Computed density of states near the Fermi level and work function across films with (010) faces

This table holds calculated density of states near the Fermi level and work function for 14 films with (010) faces. The method was LDA, and the program was VASP 6.6.1. Structures come from an earlier relaxation with PBEsol.

```
crystal        crystal structure    film  DOS within 0.2 eV of the Fermi level (states/eV per atom)  work function (eV)
NbMo(010)                   Cmmm   9.1 Å                                                      0.905               4.734
Nb2AsP(010)                 Imm2   6.8 Å                                                      0.587               4.854
WMo3(010)                   Immm   8.9 Å                                                      0.895               4.944
CoTe2(010)                  Pnnm  18.6 Å                                                      0.575               4.942
NiSn(010)                   Pnma   9.5 Å                                                      0.531               4.804
PtIrSiGe(010)             P2_1/m   5.4 Å                                                      0.485               4.990
NiPtRu2(010)                  Cm   6.6 Å                                                      1.686               5.056
FeCo(010)                 P2_1/m  11.8 Å                                                      1.139               5.165
TaAl2Pt(010)              Pmc2_1  17.0 Å                                                      0.665               4.285
FeNiB2(010)               Pmn2_1  15.3 Å                                                      0.590               4.816
HfTiGe2(010)                Amm2   3.8 Å                                                      1.303               4.348
Al2CoPt(010)              Pmc2_1  10.3 Å                                                      0.745               5.106
WMo2(010)                   Fmmm   4.4 Å                                                      1.056               4.740
SiC(010)                      Cm   7.2 Å                                                      0.228               4.934
```

Sorting by work function does not sort the density of states near the Fermi level in any clear way. WMo3(010) and SiC(010) nearly match in work function (4.944 eV, 4.934 eV). In density of states near the Fermi level they are well apart (0.895 states/eV per atom, 0.228 states/eV per atom).